Data set: band gaps of crystals that contain tellurium

The table below gives calculated band gaps for 12 crystals that contain tellurium, obtained with LDA (VWN) as implemented in FLEUR MaX-R8.1. The calculations use structures previously relaxed with a different method, r2SCAN+D3(BJ). Unlike the other columns, the mean atomic mass comes straight from the composition and involves no calculation of the crystal.

| crystal | structure | band gap (eV) | mean atomic mass (u) |
|---|---|---|---|
| PTeI | P3m1 | 0.76 | 95.2 |
| Sc2Sb2Te3Se3 | Pm | 0.44 | 95.3 |
| YNbTe2Se2 | P-6m2 | 0.00 | 99.2 |
| TiTe2 | R3m | 0.00 | 101.0 |
| VTe2 | P6_3/mmc | 0.00 | 102.0 |
| In2TeSe | Cm | 0.17 | 109.1 |
| AsTeI | P3m1 | 0.95 | 109.8 |
| WMoTe2Se2 | P3m1 | 0.50 | 115.5 |
| SbTeI | P3m1 | 0.80 | 125.4 |
| HfTe2 | Pa-3 | 0.00 | 144.6 |
| IrTe2 | CdI2 type | 0.00 | 149.1 |
| BiTeI | P3m1 | 1.11 | 154.5 |

Within this table, band gap and mean atomic mass show no clear relationship.